Listed below are 12 crystals of space group P3m1 together with their c-axis phonon-limited resistivity at 300 K and formation energy. The values come from r2SCAN calculations performed in the unnamed code.

```
crystal   c-axis phonon-limited resistivity at 300 K (μΩ cm)  formation energy (eV/atom)
NbVN2                                                   80.3                       -0.94
Ti2NbCN2                                                29.1                       -1.47
HfTi2CN2                                                25.9                       -1.64
TiNbN                                                   25.7                       -1.25
HfNbN                                                   25.4                       -1.20
ZrNbN                                                   22.8                       -1.16
In2Ni2Au                                                20.7                       -0.17
InNiAuSn                                                19.5                       -0.21
TiTaCN                                                  18.3                       -1.18
In3NiAg                                                 14.0                       -0.09
WMoSiGe                                                 11.7                       -0.03
TaWC                                                    10.1                       -0.40
```

The c-axis phonon-limited resistivities at 300 K and formation energies broadly run against each other: where the c-axis phonon-limited resistivity at 300 K is higher, the formation energy is mostly lower. NbVN2 and TiNbN run counter to this tendency. NbVN2 has the higher c-axis phonon-limited resistivity at 300 K of the two, 80.3 μΩ cm against 25.7 μΩ cm, but a higher formation energy, -0.94 eV/atom against -1.25 eV/atom. The c-axis phonon-limited resistivities at 300 K range from 10.1 μΩ cm for TaWC to 80.3 μΩ cm for NbVN2.